### Lattice parameter a and lattice parameter b of crystals of space group Cmm2

Listed are 6 crystals of space group Cmm2 with their lattice parameter a and lattice parameter b, as calculated with PBE+D3(BJ) in CP2K.

| crystal | a (Å) | b (Å) |
|---|---|---|
| SiGeSn2O8 | 6.45 | 6.4609 |
| Zn6Cd2Te2SeS5 | 8.08 | 8.1192 |
| Zn3CdTeSe2S | 8.23 | 8.2537 |
| Zn3CdTe2S2 | 8.27 | 8.3752 |
| Zn3CdTe2Se2 | 8.48 | 8.5353 |
| Al2In2Sb3As | 8.80 | 8.8379 |

SiGeSn2O8 has the smallest lattice parameter b (6.4609 Å), and Al2In2Sb3As the largest (8.8379 Å). The ranking by lattice parameter b and the ranking by lattice parameter a are identical.